Calculated mean nearest-neighbour distance and band gap of sheets that contain antimony

Here you'll find 13 sheets that contain antimony. For each, the mean nearest-neighbour distance and band gap were calculated with r2SCAN in VASP.

\begin{tabular}{lrr}
\hline
crystal & mean nearest-neighbour distance (Å) & band gap (eV) \\
\hline
ScSnSbSe4 & 2.80 & 1.0 \\
InSb3Te2Se4 & 2.84 & 0.8 \\
AlSbTeSe2 & 2.74 & 1.0 \\
Bi2Sb2TeSe5 & 2.88 & 0.9 \\
Bi3Sb2AsTe6Se3 & 2.91 & 0.9 \\
Sc2SbAsTe5S & 2.70 & 0.4 \\
SbI2 & 3.33 & 0.0 \\
YGe2SbS5 & 2.68 & 1.0 \\
ScSnSbTe4 & 3.01 & 0.6 \\
ScSnSbS4 & 2.68 & 1.2 \\
Sb2Se3 & 2.66 & 1.0 \\
Sb2As2I6Br3Cl3 & 2.53 & 3.1 \\
Ge3Bi3Sb2AsSe12 & 2.72 & 0.2 \\
\hline
\end{tabular}

There is a general tendency here: the band gap is mostly smaller where the mean nearest-neighbour distance is larger. Not every pair fits. The mean nearest-neighbour distance of Bi3Sb2AsTe6Se3 is larger than that of Ge3Bi3Sb2AsSe12 (2.91 Å against 2.72 Å), and still the band gap of Bi3Sb2AsTe6Se3 is larger (0.9 eV against 0.2 eV). The band gap ranges from 0.0 eV for SbI2 up to 3.1 eV for Sb2As2I6Br3Cl3.